**The work function and density of states near the Fermi level of films that contain niobium**

In the following table I have gathered the work function and density of states near the Fermi level of 8 films that contain niobium, which were obtained from r2SCAN calculations carried out in VASP 6.6.1. All calculations were done on structures that had previously been relaxed with LDA.

| crystal | crystal structure | film | work function (eV) | DOS within 0.2 eV of the Fermi level (states/eV per atom) |
|---|---|---|---|---|
| NbMoAs2(100) | Imm2 | 6.7 Å | 4.31 | 0.815 |
| Nb2W3Mo2(001) | C2/m | 14.0 Å | 4.04 | 0.671 |
| NbAlN2(11-20) | P-3m1 | 4.3 Å | 3.64 | 0.384 |
| HfNbN2(11-20) | P-3m1 | 6.0 Å | 4.07 | 0.565 |
| TaNb2CN2(001) | Immm | 14.0 Å | 3.25 | 0.433 |
| NbW(010) | Cmmm | 11.2 Å | 4.68 | 0.776 |
| NbAlRu2(110) | Heusler | 6.4 Å | 4.55 | 0.683 |
| TaNbN2(11-20) | P-6m2 | 4.4 Å | 4.08 | 0.756 |

The work function ranges from 3.25 eV for TaNb2CN2(001), which has the smallest work function, up to 4.68 eV for NbW(010), which has the largest work function. There is a tendency in the table for a larger work function to go together with a higher density of states near the Fermi level, even if not every crystal fits it. When NbAlN2(11-20) and TaNb2CN2(001) are compared, the tendency is reversed: NbAlN2(11-20) has the larger work function, 3.64 eV against 3.25 eV, yet its density of states near the Fermi level is lower, 0.384 states/eV per atom against 0.433 states/eV per atom. With a work function of 4.07 eV, HfNbN2(11-20) is very close to TaNbN2(11-20) at 4.08 eV, yet the density of states near the Fermi level of HfNbN2(11-20) is 0.565 states/eV per atom compared with 0.756 states/eV per atom for TaNbN2(11-20).